The table below lists the effective electron mass, Poisson's ratio and band gap of 10 crystals that contain cadmium, all calculated with PBEsol in VASP.

```json
[
  {"crystal": "ZnCd3Te2Se2", "structure": "Cmm2", "electron mass (mₑ)": 0.053, "Poisson's ratio": 0.348, "band gap (eV)": 0.476},
  {"crystal": "CdSiAs2", "structure": "I-42d", "electron mass (mₑ)": 0.050, "Poisson's ratio": 0.293, "band gap (eV)": 0.580},
  {"crystal": "CdP2", "structure": "I4_122", "electron mass (mₑ)": 0.294, "Poisson's ratio": 0.284, "band gap (eV)": 0.670},
  {"crystal": "Cd6TeS5", "structure": "P31m", "electron mass (mₑ)": 0.103, "Poisson's ratio": 0.369, "band gap (eV)": 0.878},
  {"crystal": "MgCdO2", "structure": "P-4m2", "electron mass (mₑ)": 0.206, "Poisson's ratio": 0.383, "band gap (eV)": 0.995},
  {"crystal": "CdZnS2", "structure": "R3m", "electron mass (mₑ)": 0.138, "Poisson's ratio": 0.344, "band gap (eV)": 1.266},
  {"crystal": "MgCdSi2P4", "structure": "I-4", "electron mass (mₑ)": 0.409, "Poisson's ratio": 0.302, "band gap (eV)": 1.334},
  {"crystal": "Mg3CdTe3Se", "structure": "Pmm2", "electron mass (mₑ)": 0.156, "Poisson's ratio": 0.356, "band gap (eV)": 1.615},
  {"crystal": "Nb2Cd2O7", "structure": "Fd-3m", "electron mass (mₑ)": 0.316, "Poisson's ratio": 0.283, "band gap (eV)": 1.968},
  {"crystal": "Hf2ZnCdO6", "structure": "R3", "electron mass (mₑ)": 0.406, "Poisson's ratio": 0.370, "band gap (eV)": 3.333}
]
```

The Poisson's ratio ranges from 0.283 for Nb2Cd2O7 to 0.383 for MgCdO2. Comparing the band gap with the Poisson's ratio across the table reveals no clear trend. For the 3 crystals that contain tellurium, the Poisson's ratio averages 0.358. The remaining entries average 0.323.